**Calculated values of mean nearest-neighbour distance and effective electron mass for crystals that contain antimony**

The following table collects the calculated mean nearest-neighbour distance and effective electron mass of 10 crystals that contain antimony. The calculations were carried out in VASP at the PBEsol level.

```
crystal            mean nearest-neighbour distance (Å)  electron mass (mₑ)
CsSbF6 (R-3)                                    2.0593                 0.9
CsSb4F13 (I-4)                                  2.0623                 1.9
Lu2InSbO6 (R3)                                  2.1736                 1.5
K5NaSb2O8 (P2)                                  2.2083                 0.4
K3SbO3 (I-43m)                                  2.2671                 1.9
Al2Ga2SbAsP2 (C2)                               2.4125                 0.1
Al6Sb3AsP2 (Cm)                                 2.4638                 0.1
Rh3IrSb4Se4 (R3)                                2.5476                 0.3
Al7Sb6As (R3m)                                  2.6229                 0.1
K5CuSb2 (R-3m)                                  3.1376                 0.2
```

Of all crystals listed, K5CuSb2 has the largest mean nearest-neighbour distance (3.1376 Å) and CsSbF6 the smallest (2.0593 Å). The effective electron mass and the mean nearest-neighbour distance tend to move in opposite directions across the table. Of K3SbO3 and CsSbF6, it is K3SbO3 that has the larger effective electron mass (1.9 mₑ, against 0.9 mₑ for CsSbF6). Its mean nearest-neighbour distance, however, is larger: 2.2671 Å against 2.0593 Å.